We calculate the mean nearest-neighbour distance, net spin moment per atom and density of 6 crystals of space group Cm that contain palladium. We use PBEsol and run the calculations in the unnamed code. The table below shows the results.

| crystal | mean nearest-neighbour distance (Å) | net moment per atom (μB) | density (g/cm³) |
|---|---|---|---|
| Fe3CoNiPd | 2.4783 | 1.7 | 9.32 |
| Co3Ni3Pd4 | 2.4787 | 0.9 | 10.55 |
| Fe6CoNi2Pd2Pt | 2.5122 | 1.7 | 10.54 |
| Al2CoPd6 | 2.5724 | 0.2 | 9.94 |
| CrPdPt3 | 2.6929 | 0.3 | 17.28 |
| CrPd3Pt | 2.6971 | 0.5 | 13.14 |

The mean nearest-neighbour distance of CrPd3Pt is 2.6971 Å. This is the largest value here. The smallest value belongs to Fe3CoNiPd, at 2.4783 Å. Crystals with a larger mean nearest-neighbour distance mostly have a higher density as well.

An exception is Al2CoPd6 against Co3Ni3Pd4. Its mean nearest-neighbour distance is larger (2.5724 Å against 2.4787 Å), yet its density is lower (9.94 g/cm³ against 10.55 g/cm³). The mean nearest-neighbour distance of CrPdPt3 is 2.6929 Å. The mean nearest-neighbour distance of CrPd3Pt is 2.6971 Å, nearly the same. Yet the density is 17.28 g/cm³ for CrPdPt3 and 13.14 g/cm³ for CrPd3Pt.